Computed elastic constant C12 and electronic permittivity of some crystals with the cubic perovskite structure

The table below lists the elastic constant C12 and electronic permittivity of 10 crystals with the cubic perovskite structure, as calculated with PBE in VASP 6.6.1.

| crystal | C12 (GPa) | electronic relative permittivity |
|---|---|---|
| SnSiO3 | 166.7 | 6.8 |
| YAlO3 | 117.8 | 4.7 |
| TiGeO3 | 116.3 | 9.7 |
| SnPbO3 | 88.4 | 6.3 |
| MgSnO3 | 83.5 | 4.3 |
| CaSnO3 | 76.6 | 4.3 |
| SrSnO3 | 75.2 | 4.4 |
| SrZrO3 | 73.3 | 4.6 |
| RbMgF3 | 42.3 | 2.2 |
| LiCdF3 | 29.1 | 2.2 |

On the whole, the elastic constant C12 is higher where the electronic permittivity is higher, though the tendency is not without exceptions. Compare SrZrO3 with MgSnO3. The electronic permittivity of SrZrO3 is 4.6, that of MgSnO3 4.3, and yet the elastic constant C12 of SrZrO3 (73.3 GPa) is lower than that of MgSnO3 (83.5 GPa).